Calculations with LAK in VASP were carried out for 11 crystals that contain boron. The table gives the resulting band gap and effective hole mass.

```json
[
  {"crystal": "Al2BN3", "structure": "P3m1", "band gap (eV)": 5.25, "hole mass (mₑ)": 0.8},
  {"crystal": "B3AsO6", "structure": "C2", "band gap (eV)": 5.15, "hole mass (mₑ)": 3.2},
  {"crystal": "AlGa2BN4", "structure": "Pm", "band gap (eV)": 3.67, "hole mass (mₑ)": 0.6},
  {"crystal": "Ga3B2N5", "structure": "I-4m2", "band gap (eV)": 3.57, "hole mass (mₑ)": 0.5},
  {"crystal": "Ga2InB2N5", "structure": "I-4m2", "band gap (eV)": 2.18, "hole mass (mₑ)": 0.5},
  {"crystal": "ScInBN3", "structure": "P3m1", "band gap (eV)": 1.78, "hole mass (mₑ)": 0.7},
  {"crystal": "GaB2PN2", "structure": "P3m1", "band gap (eV)": 1.50, "hole mass (mₑ)": 0.4},
  {"crystal": "Al3BAs2P2", "structure": "Pm", "band gap (eV)": 1.35, "hole mass (mₑ)": 0.4},
  {"crystal": "InBN2", "structure": "P3m1", "band gap (eV)": 1.33, "hole mass (mₑ)": 0.4},
  {"crystal": "InBN2", "structure": "P-4m2", "band gap (eV)": 1.26, "hole mass (mₑ)": 0.4},
  {"crystal": "Al2In3BN6", "structure": "P3m1", "band gap (eV)": 1.17, "hole mass (mₑ)": 0.5}
]
```

In general, the effective hole mass is larger where the band gap is larger, with some exceptions. The tendency does not hold for GaB2PN2 and Al2In3BN6: with 1.50 eV the band gap of GaB2PN2 is larger than the 1.17 eV of Al2In3BN6, while the effective hole mass of GaB2PN2, 0.4 mₑ, is smaller than that of Al2In3BN6, 0.5 mₑ. With a band gap of 5.25 eV, Al2BN3 is close to B3AsO6 (5.15 eV). Their effective hole masses, however, are clearly different: 0.8 mₑ for Al2BN3 and 3.2 mₑ for B3AsO6.